**Calculated ionisation energy, electron affinity and band gap for films with (110) faces**

Each of the 8 films with (110) faces in the table was calculated with BLYP in SIESTA 5.4.2, and the columns give the ionisation energy, electron affinity and band gap that came out. We did not relax the structures with the same method. They had been relaxed with PBE before these calculations.

| crystal | crystal structure | film | ionisation energy (eV) | electron affinity (eV) | band gap (eV) |
|---|---|---|---|---|---|
| In2PN(110) | – | 8 Å, N at the surface | 4.503 | 4.3 | 0.2 |
| In2SbP(110) | – | 8 Å, Sb at the surface | 3.873 | 3.2 | 0.7 |
| Pb6SeS5(110) | P2/m | 3.7 Å | 3.904 | 3.2 | 0.7 |
| In2AsP(110) | – | 8 Å, As at the surface | 4.620 | 3.5 | 1.1 |
| InP(110) | – | 8 Å, P at the surface | 4.875 | 3.6 | 1.3 |
| SiO2(110) | C222_1 | 13.2 Å | 6.258 | 4.8 | 1.5 |
| Lu2Si2O7(110) | C2/m | 5.3 Å | 5.975 | 2.5 | 3.5 |
| Cs3K2Cl5(110) | P4/mmm | 8.6 Å | 4.816 | 0.3 | 4.5 |

There is a tendency in the table: a larger band gap mostly comes with a higher ionisation energy. An example that breaks the trend is Cs3K2Cl5(110), which has a larger band gap than SiO2(110) (4.5 eV and 1.5 eV) but an ionisation energy that is lower (4.816 eV and 6.258 eV). The mean band gap is 0.8 eV among the 4 crystals that contain indium and 2.5 eV among the rest.